### Table of lattice parameter c, shear modulus, bulk modulus and band gap for a set of crystals of space group P31m that contain phosphorus

This report covers 6 crystals of space group P31m that contain phosphorus. Their lattice parameter c, shear modulus, bulk modulus and band gap were obtained from PBE calculations carried out in VASP and are given in the following table.

\begin{tabular}{lrrrr}
\hline
crystal & c (Å) & shear modulus (GPa) & bulk modulus (GPa) & band gap (eV) \\
\hline
Al6Sb3As2P & 6.91 & 32.98 & 58.5 & 0.3 \\
Al5InP6 & 6.46 & 42.88 & 78.6 & 1.9 \\
Al6As3P2N & 6.27 & 46.38 & 83.6 & 0.7 \\
B6Sb3As2P & 5.85 & 102.52 & 114.7 & 0.5 \\
Ga6PN5 & 5.43 & 87.96 & 145.2 & 1.2 \\
Al2GaB3P3N3 & 5.36 & 116.32 & 160.9 & 1.0 \\
\hline
\end{tabular}

The ranking by bulk modulus is the exact reverse of the ranking by lattice parameter c. Among all entries, the lattice parameter c is largest for Al6Sb3As2P, with 6.91 Å, and smallest for Al2GaB3P3N3, with 5.36 Å.